The table holds calculated minimum direct gaps. It covers 13 crystals of space group Fm-3m. The calculations used HSE06 in the unnamed code. The atomic positions and cells were relaxed with PBEsol before this step. The mass column needs no calculation. The formula fixes it.

```
crystal,mean atomic mass (u),minimum direct gap (eV)
K2TaVO6,40.61,1.86
K2TaNbO6,44.80,3.17
La2TiZnO6,48.71,4.59
Cs2ScInBr6,90.50,3.02
ZrTiPb2O6,64.95,3.99
Cs2GePbI6,130.71,1.19
Cs2CuBiCl6,75.10,3.14
K2TaBiO6,56.41,2.17
Sr2ZrTiO6,41.03,4.01
Sr2ZrHfO6,54.09,5.12
Ba2TaAlO6,57.86,5.21
Mg2ZrTiO6,28.37,2.52
BaTi2PbO6,53.63,3.29
```

The minimum direct gap is largest for Ba2TaAlO6, 5.21 eV, and smallest for Cs2GePbI6, 1.19 eV. There is no clear link between the mean atomic mass and the minimum direct gap in these data.

Sr2ZrHfO6 and BaTi2PbO6 have nearly the same mean atomic mass: 54.09 u and 53.63 u. Their minimum direct gap differs clearly: 5.12 eV and 3.29 eV. Of the crystals listed, 3 contain potassium. Mean minimum direct gap: 2.40 eV. Mean for the remainder: 3.61 eV.